# Calculated density and formation energy for crystals that contain sodium

Calculated with MACE-MPA-0 in MACE: density and formation energy for 6 crystals that contain sodium. The mean atomic mass is fixed by the formula and is not a result of the runs.

| crystal | density (g/cm³) | mean atomic mass (u) | formation energy (eV/atom) |
|---|---|---|---|
| Na2SeO4 (Fddd) | 3.05 | 26.99 | -1.5101 |
| K2Na2HCl3 (I4/mmm) | 1.83 | 28.94 | -1.4816 |
| KNaTaNbO6 (R3) | 4.88 | 43.19 | -2.6848 |
| NaReO4 (I4_1/amd) | 4.31 | 45.53 | -1.9504 |
| Na3Bi (P6_3/mmc) | 3.65 | 69.49 | -0.3845 |
| NaAu3O2 (P-3m1) | 7.94 | 107.65 | -0.3149 |

Crystals with a higher density mostly have a higher mean atomic mass, with some exceptions. KNaTaNbO6 and Na3Bi go against this: KNaTaNbO6 has the higher density (4.88 g/cm³ against 3.65 g/cm³) but the lower mean atomic mass (43.19 u against 69.49 u). Na3Bi has the heavier atoms but is less dense than KNaTaNbO6, because its atoms take up more room (31.57 Å³ per atom against 14.71 Å³).